# Net spin moment per atom and volume per atom of crystals that contain tungsten

The table lists the net spin moment per atom and volume per atom of 6 crystals that contain tungsten. All values were calculated with PBE in GPAW.

```
crystal    structure  net moment per atom (μB)  volume per atom (Å³)
CrAgWS4         P2/m                     0.215                 20.51
MnZnAl9W       P-6m2                     0.112                 16.12
FeW        CsCl type                     0.901                 13.71
Co3AgW2         R-3m                     0.743                 13.47
AlFe2W        I4/mmm                     0.000                 12.72
HfTiWMoO8       Pmmm                     0.223                 11.75
```

The largest value of the volume per atom is 20.51 Å³, for CrAgWS4. The smallest is 11.75 Å³, for HfTiWMoO8. The volume per atom and the net spin moment per atom show no clear relation in this table.